The table below lists the maximum zone-centre phonon frequency without LO shift, minimum optical phonon frequency and density of 9 crystals that contain indium, all calculated with PET-OMat-S in UPET.

<table>
<tr><th>crystal</th><th>structure</th><th>max. phonon at Γ, no LO shift (cm⁻¹)</th><th>min. optical phonon at Γ (cm⁻¹)</th><th>density (g/cm³)</th></tr>
<tr><td>Ta2In3</td><td>P4/m</td><td>171</td><td>51.66</td><td>11.485</td></tr>
<tr><td>YAl2InN4</td><td>Pm</td><td>738</td><td>119.48</td><td>4.844</td></tr>
<tr><td>YGaIn2O6</td><td>P-6m2</td><td>653</td><td>68.59</td><td>5.928</td></tr>
<tr><td>ZnInAsTe</td><td>R3m</td><td>213</td><td>40.49</td><td>5.352</td></tr>
<tr><td>InAgO2</td><td>R-3m</td><td>564</td><td>79.15</td><td>6.873</td></tr>
<tr><td>ZrInFeCo</td><td>F-43m</td><td>218</td><td>190.00</td><td>8.672</td></tr>
<tr><td>NbInBi</td><td>Cc</td><td>207</td><td>44.13</td><td>9.556</td></tr>
<tr><td>InCuPd</td><td>P-6m2</td><td>205</td><td>-44.43</td><td>9.627</td></tr>
<tr><td>Sc2AlIn2N5</td><td>C2/m</td><td>608</td><td>105.24</td><td>5.983</td></tr>
</table>

On the whole, the density falls as the maximum zone-centre phonon frequency without LO shift rises. One departure concerns InAgO2 and ZnInAsTe. With 564 cm⁻¹, InAgO2 has a higher maximum zone-centre phonon frequency without LO shift than ZnInAsTe with 213 cm⁻¹, but its density is higher: 6.873 g/cm³ compared with 5.352 g/cm³. Looking at the density, the largest value belongs to Ta2In3 (11.485 g/cm³) and the smallest to YAl2InN4 (4.844 g/cm³). Negative entries in the phonon table denote imaginary frequencies, which indicate that the structure is not stable in this form. It should be kept in mind that calculations like these do not show whether each of these crystals can be made, and some have so far existed only on paper.